**Band gap and ionisation energy across films that contain antimony**

The band gap and ionisation energy shown below for 11 films that contain antimony were calculated with HSE06, with every run done in VASP. The structures were not relaxed with the method used for these calculations. They come from an earlier relaxation with r2SCAN.

| crystal | crystal structure | film | band gap (eV) | ionisation energy (eV) |
|---|---|---|---|---|
| CaMg2Sb2(10-11) | P-3m1 | 7.1 Å | 1.7 | 5.25 |
| In3SbP2(010) | Imm2 | 19.3 Å | 1.0 | 4.94 |
| InSb(10-10) | wurtzite | 11.9 Å | 1.1 | 4.89 |
| GaIn3Sb2As2(010) | Cm | 4.4 Å | 1.9 | 5.35 |
| AlGa4Sb5(100) | Imm2 | 4.3 Å | 1.7 | 5.33 |
| CdSiSbN(11-20) | P3m1 | 3.9 Å | 2.4 | 5.46 |
| GaIn2Sb3(010) | Imm2 | 13.5 Å | 0.9 | 4.80 |
| SrCaSb(100) | I4/mmm | 9.7 Å | 0.3 | 2.65 |
| AlSb(110) | zinc blende | 13.1 Å | 1.3 | 5.28 |
| Al4Sb3As(11-20) | R3m | 10.7 Å | 1.2 | 5.37 |
| BeSnSb2(110) | I-42d | 10.7 Å | 0.5 | 4.89 |

Crystals with a higher ionisation energy tend to have a larger band gap as well, though not without exceptions. The rule does not hold for every pair. Although Al4Sb3As(11-20) has the higher ionisation energy (5.37 eV, compared with 5.25 eV for CaMg2Sb2(10-11)), its band gap of 1.2 eV is smaller than the 1.7 eV of CaMg2Sb2(10-11).